### Films that contain nitrogen: calculated ionisation energy and electron affinity

This table gives the ionisation energy and electron affinity for 9 films that contain nitrogen. The values come from calculations with PBE+D3, done in VASP. Before these calculations, the structures were relaxed with PBE.

| crystal | crystal structure | film | ionisation energy (eV) | electron affinity (eV) |
|---|---|---|---|---|
| Si3N4(0001) | P6_3/m | 7.3 Å | 5.760 | 3.91 |
| MgGeN2(11-20) | P3m1 | 6.5 Å | 5.074 | 4.08 |
| ZnSiN2(11-20) | R3m | 9.3 Å | 5.401 | 4.27 |
| AlGaIn3As3N2(010) | Cm | 7.8 Å | 5.003 | 4.29 |
| InAlN2(11-20) | P3m1 | 6.7 Å | 5.422 | 4.31 |
| Si2GeN4(010) | P2_1/m | 6.0 Å | 6.169 | 4.71 |
| SiGeN2O(010) | Cm | 7.5 Å | 6.440 | 4.91 |
| Sn3N4(0001) | P6_3/m | 6.9 Å | 5.802 | 5.55 |
| Ge3N4(0001) | P6_3/m | 4.7 Å | 6.102 | 5.75 |

- The electron affinity is largest for Ge3N4(0001), with 5.75 eV. It is smallest for Si3N4(0001), with 3.91 eV.
- Most crystals with a higher ionisation energy also have a larger electron affinity. The rule is not strict.
- The tendency fails for Si3N4(0001) and AlGaIn3As3N2(010). Of the two, Si3N4(0001) has the higher ionisation energy, with 5.760 eV against 5.003 eV. But the electron affinity of Si3N4(0001) is smaller: 3.91 eV against 4.29 eV.
- Si3N4(0001) and Sn3N4(0001) are close in ionisation energy (5.760 eV, 5.802 eV). They differ clearly in electron affinity (3.91 eV, 5.55 eV).